The table lists the minimum direct gaps of 12 crystals of two elements, as calculated with GLLB-SC in GPAW. Before the present calculations, all structures had been relaxed using r2SCAN+D3(BJ). Unlike the other columns, the mean atomic mass is derived directly from the formula rather than calculated.

| crystal | structure | mean atomic mass (u) | minimum direct gap (eV) |
|---|---|---|---|
| TeBr2 | rutile | 95.80 | 1.69 |
| GaSe | R3m | 74.35 | 1.75 |
| TeI | Aea2 | 127.25 | 1.84 |
| SI | Aea2 | 79.48 | 2.54 |
| HfS2 | CdI2 type | 80.87 | 2.94 |
| PtO2 | CdI2 type | 75.69 | 2.97 |
| PI3 | P6_3 | 102.92 | 3.31 |
| PI3 | R-3 | 102.92 | 3.35 |
| P4S5 | P2_1/m | 31.58 | 3.73 |
| BaI2 | P-62m | 130.38 | 5.39 |
| MgI2 | CdI2 type | 92.70 | 6.32 |
| HfCl4 | P2/c | 64.06 | 6.41 |

The mean atomic mass and the minimum direct gap vary largely independently of each other in the table.